For 8 crystals that contain oxygen we computed the minimum direct gap, effective hole mass and effective electron mass with SCAN in VASP 6.6.1, and the results are collected in the table. Before these calculations, the structures had already been relaxed with HSE06. The mean atomic mass in the table is not a result of the calculations but follows directly from the formula.

| crystal | structure | mean atomic mass (u) | minimum direct gap (eV) | hole mass (mₑ) | electron mass (mₑ) |
|---|---|---|---|---|---|
| BaTiAl2O6 | R32 | 33.52 | 2.1 | 1.0 | 1.033 |
| La2MgSiO6 | R-3 | 42.62 | 4.8 | 1.8 | 0.910 |
| La2ScAlO6 | C2/m | 44.58 | 4.6 | 1.5 | 0.868 |
| BaHfAl2O6 | R32 | 46.58 | 3.6 | 1.1 | 0.575 |
| Lu2ScAlO6 | C2/m | 51.79 | 4.4 | 1.3 | 0.568 |
| Na2InH4BrO4 | P4/nmm | 25.73 | 3.9 | 1.6 | 0.430 |
| ScAlGa2O6 | C2/m | 30.74 | 2.4 | 1.2 | 0.367 |
| ScAlIn2O6 | C2/m | 39.76 | 2.2 | 1.4 | 0.325 |

If you compare two crystals from the table, the one with the larger effective hole mass usually also has the larger minimum direct gap. The tendency does not hold for ScAlIn2O6 and BaHfAl2O6. The effective hole mass of ScAlIn2O6 is larger, 1.4 mₑ compared with 1.1 mₑ, but its minimum direct gap, 2.2 eV, is smaller than that of BaHfAl2O6, 3.6 eV. The effective hole mass spans the range from 1.0 mₑ for BaTiAl2O6 to 1.8 mₑ for La2MgSiO6.